**Calculated Fermi velocity, minimum optical phonon frequency, density of states near the Fermi level and lattice parameter a of crystals with the antifluorite structure**

Listed below are the calculated Fermi velocity, minimum optical phonon frequency, density of states near the Fermi level and lattice parameter a of 13 crystals with the antifluorite structure. All values come from PBEsol calculations carried out in VASP.

| crystal | mean Fermi velocity (×10⁵ m/s) | min. optical phonon at Γ (cm⁻¹) | DOS within 0.2 eV of the Fermi level (states/eV per atom) | a (Å) |
|---|---|---|---|---|
| Zn2Pb | 10.519 | 98 | 0.293 | 6.52 |
| Ir2Sb | 9.901 | 154 | 0.327 | 6.00 |
| In2Cu | 12.742 | 125 | 0.337 | 6.26 |
| Zn2Au | 11.442 | 144 | 0.357 | 5.99 |
| Ga2Pd | 10.945 | 160 | 0.372 | 5.90 |
| Al2Pd | 10.587 | 243 | 0.383 | 5.89 |
| Al2Ir | 8.465 | 247 | 0.418 | 5.85 |
| Mg2Cu | 9.722 | 194 | 0.456 | 6.22 |
| Al2Rh | 8.053 | 254 | 0.476 | 5.82 |
| Pd2Si | 5.597 | 193 | 0.580 | 5.66 |
| Hf2Co | 3.431 | 159 | 0.873 | 6.09 |
| Pt2P | 3.760 | 126 | 0.941 | 5.70 |
| Co2Si | 3.058 | 243 | 1.368 | 5.21 |

The density of states near the Fermi level ranges from 0.293 states/eV per atom for Zn2Pb to 1.368 states/eV per atom for Co2Si. The table shows a tendency for the Fermi velocity to be lower in crystals whose density of states near the Fermi level is higher. The tendency does not hold for every pair. For Zn2Au, the density of states near the Fermi level is higher than for Zn2Pb (0.357 states/eV per atom and 0.293 states/eV per atom), but the Fermi velocity is higher (11.442 ×10⁵ m/s and 10.519 ×10⁵ m/s).